Computed maximum zone-centre phonon frequency without LO shift and formation energy for crystals of space group I4/mcm

This table brings together 15 crystals of space group I4/mcm and reports their maximum zone-centre phonon frequency without LO shift and formation energy, which we compute with PBEsol in VASP 6.6.1.

\begin{tabular}{lrr}
\hline
crystal & max. phonon at Γ, no LO shift (cm⁻¹) & formation energy (eV/atom) \\
\hline
KAlTe2 & 335.80 & -0.76 \\
Ta2Rh & 335.27 & -0.30 \\
Mg2Ni & 289.66 & -0.15 \\
InSe & 228.82 & -0.41 \\
Al5Pd & 423.72 & -0.32 \\
Hf2Si & 355.19 & -0.80 \\
LuYO3 & 855.21 & -3.41 \\
InTe & 183.04 & -0.25 \\
SrHfO3 & 827.39 & -3.51 \\
CuBi2 & 92.97 & 0.16 \\
AlInTe2 & 329.69 & -0.34 \\
InAu2 & 174.68 & -0.13 \\
LaLuO3 & 769.71 & -3.57 \\
TlS & 295.07 & -0.21 \\
CsInSe2 & 224.29 & -0.90 \\
\hline
\end{tabular}

Of all entries, CuBi2 shows the highest formation energy (0.16 eV/atom), while LaLuO3 shows the lowest (-3.57 eV/atom). A higher maximum zone-centre phonon frequency without LO shift usually goes with a lower formation energy, although the trend is not strict. Compare Ta2Rh with CsInSe2: the maximum zone-centre phonon frequency without LO shift of Ta2Rh, 335.27 cm⁻¹, exceeds that of CsInSe2, 224.29 cm⁻¹, yet the formation energy of Ta2Rh, -0.30 eV/atom, is higher than the -0.90 eV/atom of CsInSe2. The 3 crystals that contain oxygen have a mean formation energy of -3.50 eV/atom, the others one of -0.37 eV/atom.